# Minimum direct gap, mean nearest-neighbour distance, formation energy and effective electron mass of crystals that contain tin

This table holds minimum direct gap, mean nearest-neighbour distance, formation energy and effective electron mass for 8 crystals that contain tin. The values come from PBE+D3(BJ) calculations run in GPAW.

```
crystal     structure  minimum direct gap (eV)  mean nearest-neighbour distance (Å)  formation energy (eV/atom)  electron mass (mₑ)
HfSnF8             P2                     4.13                                1.986                      -2.982                0.84
MgSnO2           P4mm                     1.93                                2.054                      -1.781                0.50
SrCa2SnF8        P4mm                     3.85                                2.246                      -3.318                1.30
SiSn3S8         P-3m1                     1.39                                2.517                      -0.541                0.52
HfSnS4          P-3m1                     1.62                                2.560                      -1.128                0.45
Hf3SnSe5S3       P3m1                     0.97                                2.617                      -1.226                0.50
Sn4Se5S3           Pm                     0.79                                2.652                      -0.437                0.29
Sn3Se5S            Cm                     0.60                                2.678                      -0.400                0.28
```

For the mean nearest-neighbour distance, the two ends of the table are HfSnF8 at 1.986 Å and Sn3Se5S at 2.678 Å. The mean nearest-neighbour distance and the minimum direct gap tend to move in opposite directions: a larger mean nearest-neighbour distance usually comes with a smaller minimum direct gap. The tendency does not hold for SrCa2SnF8 and MgSnO2. The mean nearest-neighbour distance of SrCa2SnF8 is larger, at 2.246 Å against 2.054 Å, but its minimum direct gap is larger: 3.85 eV against 1.93 eV.